The following table contains calculated values of formation energies for 14 crystals of four elements. The calculations were carried out in Quantum ESPRESSO with PBEsol. The column of mean atomic mass was not produced by the calculations. It is simply worked out from the formula.

| crystal | structure | mean atomic mass (u) | formation energy (eV/atom) |
|---|---|---|---|
| CsBaInP2 | P-4m2 | 89 | −0.34 |
| La6In2CN | Fm-3m | 109 | −0.63 |
| ScP2S4Br | P4/mmm | 39 | −0.56 |
| NbW4MoC6 | P-6m2 | 83 | −0.23 |
| InBSeF4 | F-43m | 40 | −1.92 |
| NaLaTi2O6 | Fm-3m | 35 | −3.11 |
| In4Br2N3Cl | Cm | 70 | −0.14 |
| ZnPbTeSe | Fmmm | 120 | −0.04 |
| KHf2AlO6 | P4/mmm | 52 | −2.51 |
| Al2Fe6Si3Sn | P3m1 | 49 | −0.29 |
| Al2In4Sb3As3 | P3m1 | 92 | −0.15 |
| CoNiW8Si2 | P422 | 137 | −0.14 |
| Ti2TaVO8 | Pmm2 | 38 | −2.81 |
| Zr2SiGeO8 | C2 | 34 | −2.75 |

Of all crystals in the table, ZnPbTeSe has the highest formation energy, −0.04 eV/atom, while NaLaTi2O6 has the lowest formation energy, −3.11 eV/atom. As a rule, crystals with a higher formation energy are seen to have a higher mean atomic mass as well, although there are exceptions. An exception to this tendency is formed by In4Br2N3Cl and La6In2CN. The formation energy of In4Br2N3Cl is higher (−0.14 eV/atom against −0.63 eV/atom), yet its mean atomic mass (70 u) is lower than that of La6In2CN (109 u). If only the 4 crystals that contain oxygen are considered, a mean formation energy of −2.79 eV/atom is obtained, compared with −0.44 eV/atom for the remaining crystals.